Computed density and lattice parameter c of selected crystals of space group P-62m that contain silicon

Below are the density and lattice parameter c of 9 crystals of space group P-62m that contain silicon. All values were calculated with PBEsol in the unnamed plane-wave code.

```
crystal   density (g/cm³)  c (Å)
HfOsSi             14.259   3.70
Ta6Si2Ge           13.799   3.38
TaMoSi             11.227   3.29
ZrReSi             10.739   3.40
TiIrSi             10.418   3.78
Pd2Si               9.616   3.45
TiTaSi              9.241   3.52
TiCoSi              5.942   3.68
Ti6Si2B             4.577   3.28
```

The lattice parameter c ranges from 3.28 Å for Ti6Si2B to 3.78 Å for TiIrSi. The lattice parameter c does not follow the density in any clear way for these crystals.